Maximum atomic spin moments of crystals of three elements

12 crystals of three elements. Columns: maximum atomic spin moments. Values calculated with LDA (VWN), run in FLEUR MaX-R8.1. Crystal structures were relaxed with PBEsol before these calculations. Mean atomic mass: taken from the formula, not computed.

\begin{tabular}{lrrr}
\hline
crystal & structure & mean atomic mass (u) & max. spin moment of an atom (μB) \\
\hline
GdGa8Ru4 & I4/mmm & 86.1 & 6.914 \\
FeCoNi2 & Pmm2 & 58.0 & 2.691 \\
NbFe6Pb6 & P6/mmm & 128.6 & 2.357 \\
LaPrCl6 & P-6 & 61.6 & 2.013 \\
CoNiPt4 & P4/nmm & 149.7 & 1.943 \\
CoNi2Rh3 & R32 & 80.8 & 1.921 \\
Co7Cu2Ag3 & P3m1 & 71.9 & 1.683 \\
NiReBi & half-Heusler & 151.3 & 1.050 \\
TiTaSi & half-Heusler & 85.6 & 0.702 \\
CoNiRu2 & Cm & 79.9 & 0.627 \\
Al2CoPt & P4/mmm & 77.0 & 0.559 \\
VNiAs2 & Pmn2\_1 & 64.9 & 0.001 \\
\hline
\end{tabular}

Mean atomic mass versus maximum atomic spin moment: no discernible pattern.